Calculations with PBE in CP2K gave the substitution energy and maximum gap near the Fermi level for 12 point defects in crystals that contain nitrogen, which are tabulated below.

| crystal | crystal structure | defect | substitution energy (eV) | max. gap near the Fermi level (eV) |
|---|---|---|---|---|
| V3Bi3N8 | Pm | Sn-doped, cell of 28 atoms | 4.29 | 0.6 |
| AlB2N3 | Imm2 | C-doped, cell of 30 atoms | 3.72 | 1.5 |
| Al2GaN3 | P3m1 | C-doped, cell of 48 atoms | 3.68 | 2.6 |
| Sr2NCl | R-3m | Cu-doped, cell of 28 atoms | 3.11 | 1.4 |
| AlGa4B3N8 | Pmm2 | Ge-doped, cell of 32 atoms | 2.72 | 2.5 |
| YAl3N4 | C2/m | Ga-doped, cell of 32 atoms | 2.22 | 1.8 |
| ScGaInN3 | P3m1 | Zn-doped, cell of 24 atoms | 2.06 | 1.1 |
| Si3Ge3N8 | Pm | Ga-doped, cell of 28 atoms | 0.70 | 3.0 |
| YScInN3 | Imm2 | Ga-doped, cell of 30 atoms | −0.25 | 1.2 |
| Si2GeN4 | I-42d | Al-doped, cell of 28 atoms | −1.74 | 3.0 |
| Ge3N4 | P6_3/m | Si-doped, cell of 28 atoms | −2.53 | 2.1 |
| Al2GaInN4 | P3m1 | Y-doped, cell of 32 atoms | −2.89 | 1.4 |

The substitution energy and the maximum gap near the Fermi level did not follow each other in any evident way.

The defects were treated as neutral, and their energies refer to atoms exchanged with the pure elements.